# Computed Poisson's ratio, transverse speed of sound and Young's modulus of selected crystals of space group C2

For 12 crystals of space group C2, the table reports the Poisson's ratio, transverse speed of sound and Young's modulus, computed at the Stillinger-Weber level in LAMMPS.

```
crystal	Poisson's ratio	transverse speed of sound (km/s)	Young's modulus (GPa)
Cd2Hg3Te4Se	0.3243	1.562	47
ZnCd4Hg3Te8	0.3201	1.638	47
Zn3Cd4HgTe8	0.3159	1.787	51
ZnCd2Te3	0.3085	1.867	53
Zn3Cd6HgTe8Se2	0.3077	1.863	55
Zn4Hg2Te4SeS	0.3387	1.799	56
Hg6TeS5	0.3445	1.674	59
Cd2HgTeSeS	0.2962	1.926	62
Zn2Cd4Te3S3	0.2918	2.303	73
Zn6Te2Se3S	0.3098	2.511	87
Zn6TeSe3S2	0.3114	2.583	87
Zn2Cd4TeS5	0.2644	2.744	93
```

Of the crystals listed, Hg6TeS5 has the highest Poisson's ratio (0.3445) and Zn2Cd4TeS5 the lowest (0.2644). Crystals with a higher Poisson's ratio tend to have a lower transverse speed of sound, although the relation is not strict. The tendency does not hold for Zn6TeSe3S2 and Zn3Cd6HgTe8Se2. Although the Poisson's ratio of Zn6TeSe3S2 is higher (0.3114 compared with 0.3077), its transverse speed of sound, 2.583 km/s, is higher than that of Zn3Cd6HgTe8Se2, 1.863 km/s. A second departure from the tendency appears in the comparison of Zn4Hg2Te4SeS with ZnCd4Hg3Te8. Here Zn4Hg2Te4SeS has the higher Poisson's ratio (0.3387 versus 0.3201), whereas its transverse speed of sound, 1.799 km/s, is higher than the 1.638 km/s computed for ZnCd4Hg3Te8. Of the crystals listed, 7 contain mercury. Their mean Poisson's ratio is 0.3211, against 0.2972 for the remainder. A similar Poisson's ratio does not imply a similar transverse speed of sound: ZnCd2Te3 (0.3085, 1.867 km/s) and Zn6Te2Se3S (0.3098, 2.511 km/s) are an example.